Calculated mean nearest-neighbour distance, Young's modulus and elastic constant C44 for crystals of space group Pm-3m

For 16 crystals of space group Pm-3m, we calculated the mean nearest-neighbour distance, Young's modulus and elastic constant C44 with PET-OMat-S in UPET 0.3.1, and the results are gathered in the table below.

| crystal | mean nearest-neighbour distance (Å) | Young's modulus (GPa) | C44 (GPa) |
|---|---|---|---|
| Hf4CN3 | 2.282 | 392.9 | 132 |
| AlFe3B | 2.060 | 245.3 | 68 |
| Sc4Se3S | 2.711 | 84.2 | 16 |
| CdSn3O4 | 2.519 | 84.0 | 28 |
| Fe3GeC | 2.016 | 287.6 | 90 |
| Ca3SiN | 2.602 | 96.0 | 39 |
| CdSn3S4 | 2.886 | 70.0 | 17 |
| Sc3MoN | 2.381 | 141.8 | 58 |
| BaB6 | 1.952 | 284.0 | 100 |
| Co3RuSi8 | 2.351 | 174.2 | 84 |
| Sr3PCl3 | 3.027 | 54.6 | 16 |
| Hf3VN4 | 2.236 | 365.7 | 111 |
| Ni4N | 2.015 | 173.3 | 46 |
| LiCo3C | 2.013 | 214.7 | 58 |
| K3SeF | 2.802 | 35.0 | 11 |
| Bi | 3.279 | 47.7 | 10 |

- Among these crystals, Bi has the largest mean nearest-neighbour distance, at 3.279 Å, and BaB6 the smallest mean nearest-neighbour distance, at 1.952 Å.
- Crystals with a higher Young's modulus mostly have a smaller mean nearest-neighbour distance, although this is a tendency rather than a strict rule.
- An exception appears with Hf4CN3 and LiCo3C. The mean nearest-neighbour distance of Hf4CN3 is larger (2.282 Å, against 2.013 Å for LiCo3C), even though Hf4CN3 has the higher Young's modulus (392.9 GPa, against 214.7 GPa).